Elastic constant C13, elastic constant C33, mean nearest-neighbour distance and density of crystals that contain bismuth

r2SCAN calculations performed in VASP 6.6.1 provide the elastic constant C13, elastic constant C33, mean nearest-neighbour distance and density of the 14 crystals that contain bismuth collected here.

| crystal | structure | C13 (GPa) | C33 (GPa) | mean nearest-neighbour distance (Å) | density (g/cm³) |
|---|---|---|---|---|---|
| CsMgBi | P4/nmm | 9.9 | 23.1 | 3.303 | 5.25 |
| KCdBi | P4/nmm | 13.1 | 32.1 | 3.246 | 5.88 |
| BaAuBi | P6_3/mmc | 19.5 | 53.2 | 3.129 | 9.09 |
| BaMg2Bi2 | P-3m1 | 19.6 | 65.9 | 3.078 | 5.87 |
| SrCd2Bi2 | P-3m1 | 21.6 | 58.1 | 3.070 | 7.41 |
| GaInBi2 | P-4m2 | 30.4 | 57.1 | 2.810 | 7.09 |
| Al2InBi3 | P3m1 | 22.8 | 80.9 | 2.788 | 6.37 |
| Ca4Bi2O | I4/mmm | 26.7 | 87.3 | 2.714 | 5.31 |
| Al3BiSbAs | P3m1 | 28.4 | 116.0 | 2.586 | 4.81 |
| Bi2TeO2 | I4/mmm | 46.5 | 108.1 | 2.564 | 9.41 |
| AgBiO2 | R-3m | 86.7 | 205.6 | 2.141 | 7.87 |
| MgBi2O6 | P4_2/mnm | 100.8 | 291.5 | 2.085 | 7.78 |
| KMgBiH6 | P3m1 | 4.7 | 23.3 | 1.914 | 3.19 |
| GaBiSeO6 | P312 | 99.6 | 210.7 | 1.892 | 6.94 |

With 100.8 GPa, MgBi2O6 has the highest elastic constant C13 of all entries, whereas the elastic constant C13 of KMgBiH6, 4.7 GPa, is the lowest. Elastic constant C13 and elastic constant C33 are positively correlated in this set: crystals whose elastic constant C13 is higher mostly have a higher elastic constant C33. The trend does not hold for GaInBi2 and Al2InBi3. Although the elastic constant C13 of GaInBi2, 30.4 GPa, is higher than that of Al2InBi3, 22.8 GPa, the elastic constant C33 of GaInBi2 (57.1 GPa) is lower than that of Al2InBi3 (80.9 GPa). The 5 crystals that contain oxygen have a mean elastic constant C13 of 72.1 GPa, compared with 18.9 GPa for the others.